## Table of Young's modulus and Poisson's ratio for crystals of space group Cm

Listed here are the Young's modulus and Poisson's ratio of 18 crystals of space group Cm. Each value was computed with PBEsol in VASP.

| crystal | Young's modulus (GPa) | Poisson's ratio |
|---|---|---|
| B2PN | 463.15 | 0.16 |
| Al2GaB3N6 | 355.81 | 0.26 |
| AlGaIn4N6 | 183.78 | 0.30 |
| Al2GaSb2N | 92.67 | 0.29 |
| Al5Sb2As2P | 90.22 | 0.27 |
| GaIn2As2P | 84.42 | 0.28 |
| Ga5Sb4As | 81.14 | 0.25 |
| Al3In3SbAs4P | 80.20 | 0.29 |
| AlIn3SbAsP2 | 75.09 | 0.29 |
| TaNbO5 | 63.01 | 0.34 |
| Cu2HgSiTe3S | 62.39 | 0.32 |
| ZnCdSe2 | 53.54 | 0.34 |
| ZnCd2HgTe4 | 42.66 | 0.34 |
| Mg2ZnCdTe4 | 37.16 | 0.35 |
| Mg2TeS | 35.26 | 0.36 |
| MgCd3Te4 | 34.70 | 0.36 |
| Mg4Te3Se | 32.18 | 0.36 |
| CuAg2Se2C3SN3 | 24.83 | 0.38 |

B2PN has the highest Young's modulus in the table, 463.15 GPa. CuAg2Se2C3SN3 has the lowest Young's modulus, 24.83 GPa. Crystals with a higher Young's modulus mostly have a lower Poisson's ratio.

Not every pair fits. For AlGaIn4N6 the Young's modulus is 183.78 GPa, for Ga5Sb4As it is 81.14 GPa, so AlGaIn4N6 has the higher Young's modulus. Its Poisson's ratio, 0.30, is still higher than that of Ga5Sb4As, 0.25. The table can be split by whether the crystals contain nitrogen. The 5 that do have a mean Young's modulus of 224.05 GPa. The others have a mean of 59.38 GPa.